Crystals that contain niobium: mean nearest-neighbour distance, formation energy and density

CP2K was used with PBE to calculate mean nearest-neighbour distance, formation energy and density. The calculations cover 14 crystals that contain niobium. The table below gives the results. The chemical formula alone gives the mean atomic mass. It is listed for reference, not as a calculated result.

```
crystal       structure  mean nearest-neighbour distance (Å)  mean atomic mass (u)  formation energy (eV/atom)  density (g/cm³)
TiNbAl6            C2/m                                2.713                  37.8                      -0.420              3.9
ZrHfNbGeO8         P222                                1.949                  46.9                      -2.725              7.2
NbNiSi2           I-4m2                                2.519                  51.9                      -0.384              6.3
Nb2CN              Imm2                                2.241                  53.0                      -0.715              7.7
Zr3HfNb2C3N3         Pm                                2.263                  59.7                      -1.285              8.2
Hf2Ti2NbC5         Imm2                                2.217                  60.6                      -0.911              8.9
TaNb3P4            C2/m                                2.478                  72.9                      -0.623              7.4
TaNbC2             C2/m                                2.222                  74.5                      -0.664             11.0
Hf2NbNiSi4           Pm                                2.471                  77.6                      -0.541              8.2
Ta3Nb3As2P4        Pmm2                                2.548                  91.3                      -0.875              9.1
NbPt4MoSi6           Pm                                2.461                  94.8                      -0.629             10.3
Ti2TaNbRu4       P4/mmm                                2.709                  96.7                      -0.501             10.4
NbRh               Pmma                                2.763                  97.9                      -0.360             10.1
NbSbTe8            P422                                2.964                 123.5                      -0.053              5.7
```

As a rule, the mean nearest-neighbour distance is larger in crystals whose formation energy is higher. Compare Hf2NbNiSi4 with Ta3Nb3As2P4. The formation energy is -0.541 eV/atom for Hf2NbNiSi4 and -0.875 eV/atom for Ta3Nb3As2P4, so it is higher for Hf2NbNiSi4. The mean nearest-neighbour distance is 2.471 Å for Hf2NbNiSi4 and 2.548 Å for Ta3Nb3As2P4, which is smaller for Hf2NbNiSi4. The comparison of NbNiSi2 with Ti2TaNbRu4 gives another exception. NbNiSi2 reaches the higher formation energy of the two, with -0.384 eV/atom for NbNiSi2 and -0.501 eV/atom for Ti2TaNbRu4. For mean nearest-neighbour distance, the value of NbNiSi2 is smaller, with 2.519 Å for NbNiSi2 and 2.709 Å for Ti2TaNbRu4. The mean nearest-neighbour distance is largest for NbSbTe8 (2.964 Å) and smallest for ZrHfNbGeO8 (1.949 Å).